# Outward shift of the neighbours, density of states near the Fermi level and defect formation energy computed for point defects in crystals that contain zirconium

For this table I ran the unnamed code with PBEsol on 14 point defects in crystals that contain zirconium and took their outward shift of the neighbours, density of states near the Fermi level and defect formation energy from the output.

| crystal | crystal structure | defect | mean outward shift of neighbours (Å) | DOS within 0.4 eV of the Fermi level (states/eV per atom) | defect formation energy (eV) |
|---|---|---|---|---|---|
| Zr3HfCN3 | Amm2 | C vacancy, cell of 31 atoms | 0.075 | 0.30 | 1.75 |
| Zr4HfSe10 | R-3m | Se vacancy (site 3 of 5), cell of 44 atoms | 0.018 | 0.37 | 0.53 |
| Zr2Ti3 | Cm | Zr vacancy (next to 6 Ti and 6 Zr), cell of 29 atoms | -0.079 | 1.35 | 2.17 |
| ZrHfN2 | Pm | Hf vacancy (site 1 of 3), cell of 23 atoms | 0.103 | 0.26 | 3.12 |
| Zr6ZnSb2 | P-62m | Zr vacancy (11-fold site), cell of 26 atoms | -0.032 | 0.90 | 3.22 |
| ZrHf3 | Pmm2 | Hf-on-Zr antisite, cell of 32 atoms | -0.009 | 0.93 | 0.00 |
| Zr3HfC4 | Pm-3m | C vacancy (next to 2 Hf and 4 Zr), cell of 31 atoms | 0.078 | 0.22 | 1.21 |
| Zr5Al2C3 | R-3m | Al-on-Zr antisite (site 1 of 3), cell of 30 atoms | -0.026 | 0.36 | 3.66 |
| ZrTi3Si4 | Pm | Zr-on-Ti antisite (site 2 of 3), cell of 32 atoms | 0.053 | 0.38 | -0.08 |
| Zr5HfN6 | P2/m | N vacancy (site 4 of 4), cell of 23 atoms | 0.053 | 0.33 | 3.39 |
| ZrTi3Si8 | Cm | Si vacancy (site 4 of 6), cell of 23 atoms | -0.009 | 0.34 | 1.75 |
| ZrHfCN | P4/mmm | N vacancy, cell of 31 atoms | 0.084 | 0.24 | 3.76 |
| ZrNi3 | P6_3/mmc | Ni vacancy, cell of 23 atoms | -0.007 | 0.40 | 1.74 |
| Zr2InC | P6_3/mmc | In vacancy, cell of 31 atoms | -0.002 | 0.42 | 2.75 |

As far as I can see, density of states near the Fermi level tends to drop as outward shift of the neighbours rises in this set. I'd point out the In vacancy in Zr2InC and the Al-on-Zr antisite in Zr5Al2C3 as a counterexample. The In vacancy in Zr2InC has an outward shift of the neighbours of -0.002 Å and the Al-on-Zr antisite in Zr5Al2C3 one of -0.026 Å, while their densities of states near the Fermi level are 0.42 states/eV per atom and 0.36 states/eV per atom, so the density of states near the Fermi level of the In vacancy in Zr2InC is higher. The spread in density of states near the Fermi level is set by the Zr vacancy in Zr2Ti3, at 1.35 states/eV per atom, and the C vacancy in Zr3HfC4, at 0.22 states/eV per atom. The defects are neutral, and their energies are for atoms exchanged with the pure elements.